# Gallium-doped crystals that contain oxygen with their computed change in volume per atom and distance to the site's neighbours

Here you will find 15 gallium-doped crystals that contain oxygen with their change in volume per atom and distance to the site's neighbours, each value calculated using CHGNet 0.3.0 as implemented in the chgnet package.

| crystal | crystal structure | defect | change in volume (%) | mean distance to neighbours (Å) |
|---|---|---|---|---|
| Ag2SO3 | P2_1/c | Ga-doped, cell of 48 atoms | 1.56 | 1.8144 |
| LuScSi2O7 | C2 | Ga-doped, cell of 44 atoms | 1.35 | 1.8429 |
| LaNbSi2O8 | I-4m2 | Ga-doped, cell of 48 atoms | 1.35 | 1.8350 |
| Fe3O4 | Fd-3m | Ga-doped, cell of 28 atoms | 1.17 | 1.8961 |
| SnSiO4 | P2_1 | Ga-doped, cell of 24 atoms | 1.17 | 2.0997 |
| SiGeO4 | Cmmm | Ga-doped, cell of 24 atoms | 0.90 | 1.9549 |
| NiO | R-3m | Ga-doped, cell of 28 atoms | 0.75 | 2.0388 |
| MgZn3O4 | Cm | Ga-doped, −2.4% biaxial strain in the (11-20) plane, cell of 32 atoms | 0.19 | 1.8851 |
| ZnO | rock salt | Ga-doped, cell of 32 atoms | 0.17 | 2.0575 |
| MgZn4O5 | R3m | Ga-doped, cell of 30 atoms | -0.11 | 1.8994 |
| MgZnO2 | P3m1 | Ga-doped, cell of 36 atoms | -0.22 | 1.8996 |
| IrO2 | Pa-3 | Ga-doped, cell of 24 atoms | -0.66 | 2.0326 |
| ZrTiPb2O6 | I4mm | Ga-doped, cell of 30 atoms | -1.36 | 2.0451 |
| BaSrZrTiO6 | F-43m | Ga-doped, cell of 40 atoms | -2.15 | 2.0596 |
| In2Cd3SnO8 | Cm | Ga-doped, cell of 28 atoms | -2.64 | 2.3581 |

The largest distance to the site's neighbours in the table belongs to Ga-doped In2Cd3SnO8, at 2.3581 Å. At the other end, Ga-doped Ag2SO3 has the smallest distance to the site's neighbours, at 1.8144 Å. Looking down the table, you will see that a smaller change in volume per atom mostly comes with a larger distance to the site's neighbours, although not in every case. There are exceptions, Ga-doped SnSiO4 among them. Its distance to the site's neighbours (2.0997 Å) is larger than that of Ga-doped MgZnO2 (1.8996 Å), while its change in volume per atom (1.17 %) is larger than that of Ga-doped MgZnO2 (-0.22 %).